The table below lists the electron affinity, band gap and ionisation energy of 14 films with (11-20) faces, as calculated with PBE in GPAW with local orbitals. All structures entered the calculations in the form obtained from an earlier relaxation with PBEsol.

```json
[
  {"crystal": "SnPbSe2(11-20)", "crystal structure": "R-3m", "film": "4.3 Å", "electron affinity (eV)": 3.2, "band gap (eV)": 1.243, "ionisation energy (eV)": 4.5},
  {"crystal": "Si(11-20)", "crystal structure": "P6_3/mmc", "film": "11.5 Å, H-capped", "electron affinity (eV)": 3.3, "band gap (eV)": 1.282, "ionisation energy (eV)": 4.6},
  {"crystal": "TiSi3C4(11-20)", "crystal structure": "P3m1", "film": "7.8 Å", "electron affinity (eV)": 4.0, "band gap (eV)": 0.711, "ionisation energy (eV)": 4.7},
  {"crystal": "In3SbAs2(11-20)", "crystal structure": "P3m1", "film": "4.4 Å", "electron affinity (eV)": 3.4, "band gap (eV)": 1.436, "ionisation energy (eV)": 4.8},
  {"crystal": "GaInAsN(11-20)", "crystal structure": "P3m1", "film": "7.5 Å", "electron affinity (eV)": 4.4, "band gap (eV)": 0.636, "ionisation energy (eV)": 5.0},
  {"crystal": "Ga2AsP(11-20)", "crystal structure": "R3m", "film": "7.8 Å", "electron affinity (eV)": 3.9, "band gap (eV)": 1.147, "ionisation energy (eV)": 5.1},
  {"crystal": "LiAgCl2(11-20)", "crystal structure": "R-3m", "film": "5.6 Å", "electron affinity (eV)": 3.0, "band gap (eV)": 2.134, "ionisation energy (eV)": 5.1},
  {"crystal": "Cd2AsI(11-20)", "crystal structure": "R3m", "film": "6.7 Å", "electron affinity (eV)": 3.7, "band gap (eV)": 1.473, "ionisation energy (eV)": 5.2},
  {"crystal": "CdGeAsP(11-20)", "crystal structure": "R3m", "film": "4.1 Å", "electron affinity (eV)": 4.2, "band gap (eV)": 1.170, "ionisation energy (eV)": 5.4},
  {"crystal": "Cd2TeSe(11-20)", "crystal structure": "P3m1", "film": "6.7 Å", "electron affinity (eV)": 3.8, "band gap (eV)": 1.805, "ionisation energy (eV)": 5.6},
  {"crystal": "GaAlN2(11-20)", "crystal structure": "P3m1", "film": "7.9 Å", "electron affinity (eV)": 3.5, "band gap (eV)": 2.178, "ionisation energy (eV)": 5.7},
  {"crystal": "ZnCdSe2(11-20)", "crystal structure": "P3m1", "film": "6.2 Å", "electron affinity (eV)": 3.8, "band gap (eV)": 2.022, "ionisation energy (eV)": 5.8},
  {"crystal": "ZnBeS2(11-20)", "crystal structure": "R3m", "film": "7.2 Å", "electron affinity (eV)": 2.9, "band gap (eV)": 3.459, "ionisation energy (eV)": 6.3},
  {"crystal": "LiTaO3(11-20)", "crystal structure": "R3c", "film": "7.7 Å", "electron affinity (eV)": 4.0, "band gap (eV)": 2.954, "ionisation energy (eV)": 7.0}
]
```

The largest band gap in the table belongs to ZnBeS2(11-20) (3.459 eV), the smallest to GaInAsN(11-20) (0.636 eV). A general tendency may be observed here: the larger the band gap, the higher, as a rule, the ionisation energy. The tendency does not hold in every case. Compare SnPbSe2(11-20) and GaInAsN(11-20): the former has the larger band gap (1.243 eV against 0.636 eV), but its ionisation energy is lower (4.5 eV against 5.0 eV). A further exception should be recorded. Of Si(11-20) and Ga2AsP(11-20), it is Si(11-20) that has the larger band gap (1.282 eV, compared with 1.147 eV for Ga2AsP(11-20)). Nevertheless, its ionisation energy is lower, with 4.6 eV for Si(11-20) and 5.1 eV for Ga2AsP(11-20).